For 10 ruthenium-doped crystals we computed the change in volume per atom and substitution energy with PET-OMat-S in UPET 0.3.1, and the results are collected in the table.

```
crystal,crystal structure,defect,change in volume (%),substitution energy (eV)
RhBO3,R-3c,"Ru-doped, cell of 40 atoms",0.2,0.04
AlFe3,Fm-3m,"Ru-doped, cell of 32 atoms",0.9,0.66
Fe,hcp,"Ru-doped, cell of 36 atoms",1.3,0.26
ZrTi2CrN4,Cm,"Ru-doped, cell of 32 atoms",-0.1,4.38
WMo3N4,P-3m1,"Ru-doped, cell of 32 atoms",-0.1,1.93
ScFeGe,P-62m,"Ru-doped, cell of 27 atoms",0.3,-0.45
ZnS,P6_3mc,"Ru-doped, cell of 32 atoms",0.0,3.29
TiO2,I4_1/amd,"Ru-doped, cell of 30 atoms",0.6,7.23
Fe6Si,R-3m,"Ru-doped, cell of 28 atoms",1.3,0.73
Rh,fcc,"Ru-doped, cell of 27 atoms",-0.1,-0.01
```

We looked for a trend between the change in volume per atom and the substitution energy here and found none worth stating. The mean change in volume per atom is 1.0 % among the 4 crystals that contain iron and 0.1 % among the rest.

The defect energies are for neutral defects, with atoms exchanged with the pure elements.